Here we compare mean nearest-neighbour distance and maximum zone-centre phonon frequency without LO shift for 10 crystals that contain titanium. The values come from calculations with SevenNet-0+D3(BJ), run in SevenNet.

```
crystal	structure	mean nearest-neighbour distance (Å)	max. phonon at Γ, no LO shift (cm⁻¹)
TiSiO4	P2	1.6809	1099.3
TiSiO4	F222	1.6896	1098.9
TiSiO4	I4_1md	1.7931	892.7
NaLaTi2O6	Amm2	2.0813	752.1
Lu4Ti3O12	R-3	1.9954	749.9
ZrHfTiGeO8	I-4	1.8763	739.1
HfTiPb2O6	P4/mmm	2.1610	737.9
Ba3Ti2SnO9	Cmm2	2.1245	711.7
ZrTiS4	P-3m1	2.4912	336.7
TiNiGe	half-Heusler	2.4318	231.9
```

There is a tendency here. Crystals with a higher maximum zone-centre phonon frequency without LO shift mostly show a smaller mean nearest-neighbour distance. Not every crystal fits. NaLaTi2O6 has a higher maximum zone-centre phonon frequency without LO shift than ZrHfTiGeO8 (752.1 cm⁻¹ against 739.1 cm⁻¹), but a larger mean nearest-neighbour distance (2.0813 Å against 1.8763 Å). Group the crystals by whether they contain silicon. There are 3 that do, with a mean maximum zone-centre phonon frequency without LO shift of 1030.3 cm⁻¹. The others have a mean of 608.5 cm⁻¹.